Maximum atomic spin moment, substitution energy and maximum gap near the Fermi level for a set of point defects in crystals that contain lanthanum

This table contains maximum atomic spin moment, substitution energy and maximum gap near the Fermi level of 13 point defects in crystals that contain lanthanum. The values come from PBEsol calculations run in VASP.

| crystal | crystal structure | defect | max. spin moment of an atom (μB) | substitution energy (eV) | max. gap near the Fermi level (eV) |
|---|---|---|---|---|---|
| LaCrO3 | R-3c | Ti-doped, cell of 40 atoms | 2.57 | -2.183 | 0.94 |
| LaSc2RuO6 | R3 | Sn-doped, cell of 40 atoms | 0.54 | -2.606 | 1.24 |
| La2Ti2O7 | Cmc2_1 | In-doped, cell of 44 atoms | 0.39 | 7.107 | 2.46 |
| RbLaTiO4 | I4mm | P-doped, cell of 35 atoms | 0.35 | 6.261 | 0.70 |
| KLaTi2O6 | Pmm2 | P-doped, cell of 40 atoms | 0.28 | 8.071 | 0.54 |
| LaYAl2O6 | R32 | Pb-doped, cell of 40 atoms | 0.27 | 8.870 | 2.04 |
| LaBiO3 | R3c | Pb-doped, cell of 30 atoms | 0.21 | 1.222 | 2.52 |
| LaYNb2O8 | C2 | Sn-doped, cell of 24 atoms | 0.18 | 6.375 | 3.47 |
| La2Zr2O7 | Fd-3m | Ga-doped, cell of 44 atoms | 0.14 | 7.314 | 3.81 |
| LaY2AlO6 | R3 | Sr-doped, cell of 30 atoms | 0.12 | 4.181 | 3.94 |
| La2O3 | P-3m1 | Cd-doped, cell of 45 atoms | 0.12 | 7.906 | 3.54 |
| LaAlO3 | Imma | Zn-doped, cell of 40 atoms | 0.11 | 6.474 | 3.60 |
| LaAuO2 | P6_3/mmc | Hg-doped, cell of 32 atoms | 0.07 | 9.287 | 1.68 |

A larger maximum gap near the Fermi level mostly goes with a smaller maximum atomic spin moment in this table. Compared with Hg-doped LaAuO2, Sn-doped LaYNb2O8 has a larger maximum gap near the Fermi level (3.47 eV against 1.68 eV) but a larger maximum atomic spin moment (0.18 μB against 0.07 μB), contrary to the tendency. Of all entries, Ti-doped LaCrO3 shows the largest maximum atomic spin moment (2.57 μB) and Hg-doped LaAuO2 the smallest (0.07 μB).

The defects are neutral, and their energies refer to atoms exchanged with the pure elements.